For 8 crystals that contain bismuth, the formation energy and volume per atom were calculated in SIESTA with PBE. The results are tabulated here.

```
crystal     structure  formation energy (eV/atom)  volume per atom (Å³)
Sc2AlBiO6          R3                     −2.7274                  12.3
Y5Pt2Bi        I4/mcm                     −0.9376                  26.4
Na2Bi2S3O        Imm2                     −0.8468                  22.4
NaBiS2       I4_1/amd                     −0.7948                  24.3
Y5Ni2Bi        I4/mcm                     −0.4545                  25.1
Pb2BiPS6         C2/m                     −0.2682                  23.9
In2Ni6BiSb       Pmm2                      0.1144                  16.3
V2MnCoBi2         R3m                      0.3293                  18.0
```

The highest formation energy belongs to V2MnCoBi2, at 0.3293 eV/atom. The lowest formation energy belongs to Sc2AlBiO6, at −2.7274 eV/atom. Sorting by the volume per atom gives no recognizable order in the formation energy.